Using PBEsol in Quantum ESPRESSO 7.5, we calculated the volume per atom, formation energy and density of states near the Fermi level of 12 crystals that contain nickel, and the results are collected in the table below. Mean atomic masses come straight from the formulae rather than from the calculations.

| crystal | structure | volume per atom (Å³) | formation energy (eV/atom) | DOS within 0.2 eV of the Fermi level (states/eV per atom) | mean atomic mass (u) |
|---|---|---|---|---|---|
| NiIr7 | C2/m | 13.68 | 0.024 | 1.1 | 175.5 |
| NiPtRh2 | P3m1 | 13.33 | 0.059 | 1.9 | 114.9 |
| In2Ni3Ag | P-6m2 | 16.27 | -0.043 | 0.6 | 85.6 |
| MnFeNi3Pd3 | P4mm | 12.52 | -0.105 | 0.7 | 75.8 |
| Al2NiCuPt | P3m1 | 14.25 | -0.504 | 0.4 | 74.3 |
| CoNiCuRu | F-43m | 11.71 | 0.306 | 1.3 | 70.6 |
| Al3NiCuIr | P4mm | 12.65 | -0.606 | 0.2 | 65.9 |
| ScNbNi2 | Pm | 14.71 | -0.292 | 0.7 | 63.8 |
| TiNi2IrSi4 | Pm | 12.69 | -0.529 | 0.3 | 58.7 |
| Ni4SiGe | P-6m2 | 11.01 | -0.436 | 0.6 | 55.9 |
| Al3NiCu | P3m1 | 13.92 | -0.430 | 0.2 | 40.6 |
| TiAl2Ni | P4/mmm | 13.69 | -0.556 | 0.5 | 40.1 |

As far as this table goes, the density of states near the Fermi level and the volume per atom seem to be unrelated. No crystal in the table has a volume per atom above that of In2Ni3Ag, which comes to 16.27 Å³, and none falls below that of Ni4SiGe, at 11.01 Å³.